## Worked example: change in volume per atom and distance to the site's neighbours of tin-doped crystals that contain tellurium

For this exercise we calculated the change in volume per atom and distance to the site's neighbours of 11 tin-doped crystals that contain tellurium with PBEsol, using VASP 6.6.1, and collected the results in the table.

```
crystal,crystal structure,defect,change in volume (%),mean distance to neighbours (Å)
NbSbTe4,P2/m,"Sn-doped, cell of 24 atoms",1.7,2.971
GaInTe2,I4/mcm,"Sn-doped, cell of 32 atoms",1.1,2.888
Sc2Sb2Te5Se,Cm,"Sn-doped, cell of 30 atoms",3.7,3.285
AlInTe3,R-3,"Sn-doped, cell of 30 atoms",1.8,2.970
NaLiGeTeO6,R3,"Sn-doped, cell of 40 atoms",2.2,2.070
MnTl2GeTe4,I-42m,"Sn-doped, cell of 32 atoms",0.9,2.789
GaIn2Te3,P-3m1,"Sn-doped, cell of 24 atoms",2.1,3.070
HgTe,zinc blende,"Sn-doped, cell of 32 atoms",-0.5,2.705
Li2GaPTe,P4/mmm,"Sn-doped, cell of 25 atoms",5.3,2.697
LiGaTe2,R3m,"Sn-doped, cell of 28 atoms",2.1,2.937
Sb2Te3,C2/m,"Sn-doped, cell of 30 atoms",0.0,3.112
```

For these crystals, the change in volume per atom and the distance to the site's neighbours appear to vary independently of each other. If we take only the 3 crystals that contain lithium, we find a mean change in volume per atom of 3.2 %, compared with 1.4 % for all others. The change in volume per atom is largest for Sn-doped Li2GaPTe, at 5.3 %, and smallest for Sn-doped HgTe, at −0.5 %.